The table holds 14 crystals of three elements. It lists their minimum direct gaps. CP2K was used to compute these with PBEsol. The crystal structures were relaxed beforehand with r2SCAN. The mean atomic mass does not come from the calculations. The formula fixes it.

```
crystal,mean atomic mass (u),minimum direct gap (eV)
Y2Si2O7 (C2/m),31.45,4.74
Na2TaO3 (C2/m),45.82,0.90
Zn3SO2 (Cmc2_1),43.37,1.15
Al2In3As5 (R3m),77.30,0.15
AlGa3O6 (R-3),33.21,3.42
Zr2HfO6 (P-3m1),50.77,3.75
Sc3AlO6 (R-3),25.78,4.18
GaAlN2 (P3m1),31.18,2.48
SiSb12O20 (I23),54.82,2.65
HfSnO4 (Cm),60.20,2.91
Si7GeC8 (P3m1),22.83,3.20
WPb3O6 (Fm-3m),90.14,0.43
NaMgF3 (Pnma),20.86,6.89
KPt2S3 (R-3m),87.57,1.18
```

- Crystals with a larger minimum direct gap mostly have a lower mean atomic mass. This is a tendency, not a strict rule.
- Zr2HfO6 and GaAlN2 go against this tendency. Zr2HfO6 has the larger minimum direct gap, 3.75 eV against 2.48 eV. Yet its mean atomic mass is higher, 50.77 u against 31.18 u.
- The largest minimum direct gap belongs to NaMgF3, with 6.89 eV. The smallest belongs to Al2In3As5, with 0.15 eV.